## Table of distance to the site's neighbours and density of states near the Fermi level for copper-doped crystals

Calculations with HSE06 in the unnamed code gave the distance to the site's neighbours and density of states near the Fermi level of 8 copper-doped crystals shown in the table.

| crystal | crystal structure | defect | mean distance to neighbours (Å) | DOS within 0.4 eV of the Fermi level (states/eV per atom) |
|---|---|---|---|---|
| TiAg | P4/nmm | Cu-doped, cell of 32 atoms | 2.89 | 0.317 |
| PtMo3 | Pm-3n | Cu-doped, cell of 32 atoms | 2.72 | 0.748 |
| MnPd | CsCl type | Cu-doped, cell of 32 atoms | 2.69 | 0.360 |
| Ta2Si | I4/mcm | Cu-doped, cell of 24 atoms | 2.60 | 0.431 |
| TaCo3 | Cu3Au type | Cu-doped, cell of 32 atoms | 2.57 | 0.365 |
| Al4Ni3Rh | P4/mmm | Cu-doped, cell of 32 atoms | 2.50 | 0.344 |
| Pd2Si | P-62m | Cu-doped, cell of 27 atoms | 2.45 | 0.142 |
| TiCo2 | cubic Laves | Cu-doped, cell of 24 atoms | 2.34 | 0.884 |

Density of states near the Fermi level ranges from 0.142 states/eV per atom for Cu-doped Pd2Si to 0.884 states/eV per atom for Cu-doped TiCo2. The values of density of states near the Fermi level give no clear indication of distance to the site's neighbours here.